### Worked example: elastic constant C13, lattice parameter a, Young's modulus and Poisson's ratio of crystals of space group I4/mcm

Here are 9 crystals of space group I4/mcm together with their elastic constant C13, lattice parameter a, Young's modulus and Poisson's ratio. These values are calculated, not measured: the method is r2SCAN, and the program is the unnamed code.

```
crystal  C13 (GPa)  a (Å)  Young's modulus (GPa)  Poisson's ratio
CoMo2        190.0   5.90                  314.1           0.3128
RuGe2        103.5   5.80                  205.4           0.2958
CoGe2         82.0   5.71                  197.1           0.2827
V2Co         142.7   5.63                  177.5           0.3665
RuSn2         85.6   6.38                  175.5           0.2802
CuIr2        219.0   6.15                  166.1           0.3986
Th2InH4       49.4   7.77                  157.8           0.2346
Hf2Co         75.3   6.22                  100.5           0.3815
NaGaTe2        8.5   8.24                   19.8           0.3627
```

Of all the crystals listed, CuIr2 has the highest elastic constant C13, 219.0 GPa, while NaGaTe2 has the lowest, 8.5 GPa. Now compare Young's modulus with elastic constant C13. On the whole, the crystals with a higher Young's modulus are also the ones whose elastic constant C13 is higher. A departure from this is found for RuGe2 and CuIr2. Although the Young's modulus of RuGe2 is higher (205.4 GPa versus 166.1 GPa), its elastic constant C13 is lower (103.5 GPa versus 219.0 GPa).